We calculated the change in volume per atom and density of states near the Fermi level of 13 point defects in crystals that contain aluminium with BEEF-vdW in VASP. The table collects the results.

```
crystal   crystal structure                      defect  change in volume (%)  DOS within 0.4 eV of the Fermi level (states/eV per atom)
MnAlCo2             Heusler  Ir-doped, cell of 32 atoms                   1.5                                                       0.75
Ti3AlC                Pm-3m  Ta-doped, cell of 40 atoms                   0.3                                                       0.73
AlRu              CsCl type                    6.25% As                   1.0                                                       0.65
AlCo              CsCl type  Ge-doped, cell of 32 atoms                   0.2                                                       0.59
AlNi              CsCl type                    12.5% Hf                   4.9                                                       0.50
NbAlCo2             Heusler  Fe-doped, cell of 32 atoms                  -0.1                                                       0.43
AlRh              CsCl type  Pt-doped, cell of 32 atoms                   0.5                                                       0.42
Al                      fcc  Bi-doped, cell of 36 atoms                   3.6                                                       0.40
Al2Pt          antifluorite  Cd-doped, cell of 24 atoms                   1.9                                                       0.39
AlPt2                  Pnma                    12.5% Pd                  -0.2                                                       0.37
NbAl5Ni2             I4/mmm  Fe-doped, cell of 32 atoms                  -0.2                                                       0.33
Al3Cu2                P-3m1  Sn-doped, cell of 30 atoms                   2.9                                                       0.30
Al3Pt2                P-3m1  Zn-doped, cell of 45 atoms                   0.1                                                       0.21
```

- The data show no clear connection between the density of states near the Fermi level and the change in volume per atom.
- Averaged over the 3 crystals that contain platinum, the density of states near the Fermi level is 0.32 states/eV per atom. The remaining crystals average 0.51 states/eV per atom.
- Of all entries, Ir-doped MnAlCo2 has the highest density of states near the Fermi level and Zn-doped Al3Pt2 the lowest density of states near the Fermi level, with 0.75 states/eV per atom and 0.21 states/eV per atom.